## Work function and density of states near the Fermi level of films that contain silver

The table below lists work function and density of states near the Fermi level for 10 films that contain silver, calculated with r2SCAN in the unnamed plane-wave code. All structures had first been relaxed using PBEsol.

\begin{tabular}{lrrrr}
\hline
crystal & crystal structure & film & work function (eV) & DOS within 0.2 eV of the Fermi level (states/eV per atom) \\
\hline
InAgSe2(100) & P4/nmm & 5.9 Å & 4.9 & 0.57 \\
AgAu(101) & P4/mmm & 14.1 Å & 4.7 & 0.25 \\
Cu2AgSn(100) & Pmn2\_1 & 8.9 Å & 4.6 & 0.28 \\
CuAg2Sn(010) & Pm & 11.5 Å & 4.5 & 0.32 \\
CoCu2Ag(11-20) & P-6m2 & 6.5 Å & 4.4 & 0.44 \\
LaAgSb2(100) & P4/nmm & 6.6 Å & 4.2 & 0.52 \\
Mg2AgHg3(001) & – & 14 Å, Ag at the surface & 4.1 & 0.37 \\
MgNi2Ag2(100) & – & 8 Å, Mg at the surface & 3.7 & 0.64 \\
LiAg(110) & – & 11 Å, Li at the surface & 3.5 & 0.29 \\
SrAg2(110) & Imma & 10.1 Å & 3.1 & 0.41 \\
\hline
\end{tabular}

Of all entries, InAgSe2(100) shows the largest work function (4.9 eV) and SrAg2(110) the smallest (3.1 eV). Across these crystals, the density of states near the Fermi level does not follow the work function in any obvious way.